Values of transverse speed of sound, elastic constant C13, mean nearest-neighbour distance and Poisson's ratio for 17 crystals of space group R-3m are given below. They were calculated with UPET 0.3.1 at the PET-OMat-S level.

\begin{tabular}{lrrrr}
\hline
crystal & transverse speed of sound (km/s) & C13 (GPa) & mean nearest-neighbour distance (Å) & Poisson's ratio \\
\hline
K4CuP2 & 2.1 & 8.31 & 2.84 & 0.289 \\
LaSm & 1.4 & 14.31 & 3.67 & 0.286 \\
NaHgBr2 & 1.2 & 15.79 & 3.07 & 0.336 \\
LiScTe2 & 2.1 & 18.84 & 2.96 & 0.240 \\
KAsS2 & 3.0 & 26.45 & 2.77 & 0.242 \\
Ac4MgHgGe2 & 1.3 & 29.91 & 3.42 & 0.358 \\
Mn4GeTe5 & 2.0 & 31.22 & 2.91 & 0.259 \\
Li3Fe3PdO8 & 3.3 & 37.75 & 2.07 & 0.284 \\
Al2TeS & 2.4 & 38.90 & 2.72 & 0.299 \\
BeSnSe2 & 1.6 & 47.15 & 2.65 & 0.392 \\
Li4Cr3NiO8 & 3.7 & 55.50 & 2.05 & 0.296 \\
Mn2Fe3Co3 & 3.2 & 88.63 & 2.46 & 0.275 \\
AuPO2 & 1.9 & 113.86 & 2.09 & 0.381 \\
Ti2PN & 4.7 & 145.70 & 2.24 & 0.271 \\
NbMn & 1.8 & 160.73 & 2.60 & 0.434 \\
ZrV4N5 & 4.2 & 226.45 & 2.09 & 0.311 \\
ZrNb3N4 & 3.4 & 230.17 & 2.24 & 0.347 \\
\hline
\end{tabular}

ZrNb3N4 and K4CuP2 mark the two ends of the elastic constant C13 range. The value is 230.17 GPa for ZrNb3N4 and 8.31 GPa for K4CuP2. Where the elastic constant C13 is higher, the mean nearest-neighbour distance is mostly smaller. Compare NbMn with Li3Fe3PdO8. The elastic constant C13 is 160.73 GPa for NbMn and 37.75 GPa for Li3Fe3PdO8. The mean nearest-neighbour distance is 2.60 Å for NbMn and 2.07 Å for Li3Fe3PdO8, so NbMn has the larger mean nearest-neighbour distance despite its higher elastic constant C13. Of the crystals listed, 3 contain nitrogen. Their mean elastic constant C13 is 200.77 GPa, against 49.10 GPa for the others.